For 10 films with (11-20) faces, the band gap and electron affinity below were calculated with vdW-DF-cx in SIESTA 5.4.2. The geometries come from an earlier relaxation with another method, PBEsol.

| crystal | crystal structure | film | band gap (eV) | electron affinity (eV) |
|---|---|---|---|---|
| Al3As2P(11-20) | P3m1 | 5.9 Å | 0.27 | 5.0 |
| InAgO2(11-20) | R-3m | 4.9 Å | 0.69 | 4.4 |
| AlGa4P5(11-20) | R3m | 7.7 Å | 1.18 | 4.1 |
| Al2Ga3SbAs4(11-20) | R3m | 8.2 Å | 0.95 | 4.0 |
| LiAlS2(11-20) | R3m | 9.4 Å | 2.00 | 3.9 |
| MgS2(11-20) | R-3m | 9.8 Å | 1.09 | 3.8 |
| Mg3P2(11-20) | P-3m1 | 6.2 Å | 0.75 | 3.8 |
| MgZn2CdS4(11-20) | R3m | 9.8 Å | 2.53 | 3.4 |
| CdPbSeS(11-20) | R3m | 6.1 Å | 2.08 | 3.0 |
| Y2SO2(11-20) | P-3m1 | 3.8 Å | 2.75 | 2.0 |

Y2SO2(11-20) has the largest band gap in the table, 2.75 eV. Al3As2P(11-20) has the smallest band gap, 0.27 eV. Where the electron affinity is larger, the band gap tends to be smaller. AlGa4P5(11-20) breaks this tendency: its electron affinity is larger than that of Mg3P2(11-20) (4.1 eV against 3.8 eV), yet its band gap is larger (1.18 eV against 0.75 eV).